Calculated elastic constant C44, Poisson's ratio, shear modulus and Grüneisen parameter for 20 crystals that contain tungsten follow. Method: PBEsol, program: VASP 6.6.1.

```json
[
  {"crystal": "SrWS4", "structure": "I4_1/a", "C44 (GPa)": 12.84, "Poisson's ratio": 0.36, "shear modulus (GPa)": 11.45, "Grüneisen parameter at 300 K": 1.1},
  {"crystal": "WTeS", "structure": "F-43m", "C44 (GPa)": 21.67, "Poisson's ratio": 0.40, "shear modulus (GPa)": 13.89, "Grüneisen parameter at 300 K": 1.0},
  {"crystal": "CaWO4", "structure": "I4_1/a", "C44 (GPa)": 28.00, "Poisson's ratio": 0.34, "shear modulus (GPa)": 28.71, "Grüneisen parameter at 300 K": 1.1},
  {"crystal": "CuW", "structure": "P4/nmm", "C44 (GPa)": 48.94, "Poisson's ratio": 0.36, "shear modulus (GPa)": 69.97, "Grüneisen parameter at 300 K": 2.0},
  {"crystal": "VW", "structure": "Fd-3m", "C44 (GPa)": 59.15, "Poisson's ratio": 0.37, "shear modulus (GPa)": 73.02, "Grüneisen parameter at 300 K": 1.6},
  {"crystal": "TiTaRuW", "structure": "F-43m", "C44 (GPa)": 72.96, "Poisson's ratio": 0.35, "shear modulus (GPa)": 84.58, "Grüneisen parameter at 300 K": 1.9},
  {"crystal": "TaW", "structure": "Fd-3m", "C44 (GPa)": 78.77, "Poisson's ratio": 0.35, "shear modulus (GPa)": 86.69, "Grüneisen parameter at 300 K": 1.7},
  {"crystal": "ZrW2", "structure": "cubic Laves", "C44 (GPa)": 99.03, "Poisson's ratio": 0.33, "shear modulus (GPa)": 90.19, "Grüneisen parameter at 300 K": 1.4},
  {"crystal": "TaNbRuW", "structure": "F-43m", "C44 (GPa)": 104.28, "Poisson's ratio": 0.30, "shear modulus (GPa)": 120.63, "Grüneisen parameter at 300 K": 1.8},
  {"crystal": "Al3W2", "structure": "I4/mmm", "C44 (GPa)": 109.94, "Poisson's ratio": 0.32, "shear modulus (GPa)": 65.03, "Grüneisen parameter at 300 K": 1.4},
  {"crystal": "NbW2", "structure": "I4/mmm", "C44 (GPa)": 111.98, "Poisson's ratio": 0.31, "shear modulus (GPa)": 122.99, "Grüneisen parameter at 300 K": 1.6},
  {"crystal": "TaRuW2", "structure": "F-43m", "C44 (GPa)": 125.80, "Poisson's ratio": 0.32, "shear modulus (GPa)": 123.51, "Grüneisen parameter at 300 K": 2.0},
  {"crystal": "NbWC", "structure": "P4/nmm", "C44 (GPa)": 134.11, "Poisson's ratio": 0.27, "shear modulus (GPa)": 158.62, "Grüneisen parameter at 300 K": 1.6},
  {"crystal": "W2Mo", "structure": "I4/mmm", "C44 (GPa)": 135.74, "Poisson's ratio": 0.30, "shear modulus (GPa)": 146.36, "Grüneisen parameter at 300 K": 1.7},
  {"crystal": "TaWN", "structure": "P4/nmm", "C44 (GPa)": 156.94, "Poisson's ratio": 0.27, "shear modulus (GPa)": 189.19, "Grüneisen parameter at 300 K": 1.8},
  {"crystal": "TiRu6W", "structure": "P4/mmm", "C44 (GPa)": 183.54, "Poisson's ratio": 0.29, "shear modulus (GPa)": 145.98, "Grüneisen parameter at 300 K": 2.4},
  {"crystal": "PtWMo2", "structure": "P4/mmm", "C44 (GPa)": 192.92, "Poisson's ratio": 0.31, "shear modulus (GPa)": 130.22, "Grüneisen parameter at 300 K": 2.4},
  {"crystal": "WMoSi4", "structure": "P4/mmm", "C44 (GPa)": 207.65, "Poisson's ratio": 0.17, "shear modulus (GPa)": 193.44, "Grüneisen parameter at 300 K": 1.7},
  {"crystal": "WSi", "structure": "WC type", "C44 (GPa)": 210.18, "Poisson's ratio": 0.28, "shear modulus (GPa)": 117.78, "Grüneisen parameter at 300 K": 1.2},
  {"crystal": "WB", "structure": "I4_1/amd", "C44 (GPa)": 240.20, "Poisson's ratio": 0.25, "shear modulus (GPa)": 217.03, "Grüneisen parameter at 300 K": 1.9}
]
```

Elastic constant C44 is highest for WB, at 240.20 GPa, and lowest for SrWS4, at 12.84 GPa. The table shows Poisson's ratio falling as elastic constant C44 rises. Crystals with a higher elastic constant C44 mostly have a lower Poisson's ratio.

The tendency does not hold for PtWMo2 and NbWC. Despite a higher elastic constant C44 (192.92 GPa against 134.11 GPa), PtWMo2 has a higher Poisson's ratio, 0.31 against 0.27. WMoSi4 (207.65 GPa) and WSi (210.18 GPa) are close in elastic constant C44, yet their Poisson's ratio is 0.17 and 0.28.